Tungsten-doped crystals: gap between filled and empty levels, change in volume per atom and distance to the site's neighbours

We calculated the gap between filled and empty levels, change in volume per atom and distance to the site's neighbours of 16 tungsten-doped crystals. The method was r2SCAN, and the program was the unnamed code.

| crystal | crystal structure | defect | gap between filled and empty levels (eV) | change in volume (%) | mean distance to neighbours (Å) |
|---|---|---|---|---|---|
| ScVO4 | I4_1/amd | W-doped, cell of 36 atoms | 0.0 | 1.8 | 1.77 |
| BaMoO4 | I4_1/a | W-doped, cell of 24 atoms | 4.6 | 0.1 | 1.78 |
| MoPbO4 | I4_1/a | W-doped, cell of 24 atoms | 3.0 | 0.2 | 1.79 |
| BiVO4 | I4_1/a | W-doped, cell of 24 atoms | 0.0 | 2.5 | 1.82 |
| HfSiO4 | I4_1/amd | W-doped, cell of 48 atoms | 1.3 | 2.3 | 1.87 |
| Nb2Cu3O8 | P-1 | W-doped, cell of 26 atoms | 0.0 | -0.4 | 1.95 |
| TaNbO5 | Amm2 | W-doped, +2.4% biaxial strain in the (001) plane, cell of 28 atoms | 0.0 | -0.2 | 1.95 |
| TiO2 | Pnma | W-doped, cell of 24 atoms | 0.0 | 1.5 | 1.98 |
| HfO2 | P4_2/nmc | W-doped, cell of 48 atoms | 2.0 | -0.7 | 2.02 |
| LaAlO3 | R-3c | W-doped, cell of 40 atoms | 1.5 | 3.1 | 2.05 |
| Cu2ZnSnS4 | I-4 | W-doped, cell of 32 atoms | 0.2 | -1.3 | 2.32 |
| ZnS | P6_3mc | W-doped, cell of 48 atoms | 0.4 | 0.3 | 2.34 |
| CuSbS2 | Pnma | W-doped, cell of 32 atoms | 0.0 | -0.3 | 2.39 |
| CaF2 | fluorite | W-doped, cell of 24 atoms | 0.7 | 1.6 | 2.41 |
| Cu2ZnSnSe4 | I-4 | W-doped, cell of 40 atoms | 0.1 | -1.0 | 2.44 |
| CdSe | wurtzite | W-doped, cell of 36 atoms | 0.0 | -0.5 | 2.46 |

Within this set, the gap between filled and empty levels does not follow the distance to the site's neighbours in any evident way. W-doped ScVO4 and W-doped BaMoO4 are almost equal in distance to the site's neighbours. They are far apart in gap between filled and empty levels: 0.0 eV against 4.6 eV. Their values of distance to the site's neighbours are 1.77 Å and 1.78 Å.